The entries of the following table give the minimum direct gap and minimum optical phonon frequency of 13 crystals of three elements, as computed with PBEsol in VASP 6.6.1.

\begin{tabular}{lrr}
\hline
crystal & minimum direct gap (eV) & min. optical phonon at Γ (cm⁻¹) \\
\hline
WMoO6 (Imma) & 0.167 & -272.9 \\
Y2MgO4 (I4/mmm) & 3.085 & -109.1 \\
LiInCl4 (R-3m) & 2.449 & -88.4 \\
Cs5Br2Cl3 (Cmmm) & 4.689 & 25.8 \\
Ca2SbI (P3m1) & 1.869 & 50.5 \\
Mg2SbCl (R3m) & 0.620 & 53.8 \\
Sr2AsBr (R-3m) & 1.311 & 66.9 \\
Al5As4P (I-4m2) & 1.445 & 71.7 \\
Mg3CdF8 (C2/m) & 5.175 & 72.7 \\
KInS2 (R-3m) & 2.128 & 96.9 \\
Li2SO4 (Cmcm) & 6.471 & 113.4 \\
BaPH (R3m) & 1.022 & 138.2 \\
AlGa4N5 (I-4) & 2.184 & 191.4 \\
\hline
\end{tabular}

Among all entries, the largest minimum direct gap is found for Li2SO4 and the smallest minimum direct gap for WMoO6, with values of 6.471 eV and 0.167 eV respectively. Comparing the minimum optical phonon frequency with the minimum direct gap across the table reveals no clear trend. Al5As4P and Mg3CdF8 have almost the same minimum optical phonon frequency, 71.7 cm⁻¹ and 72.7 cm⁻¹, yet their values of the minimum direct gap differ clearly, at 1.445 eV and 5.175 eV. Where the table gives a phonon frequency below zero, this is an imaginary frequency rather than a real one. It tells us that the structure, as given, is not stable.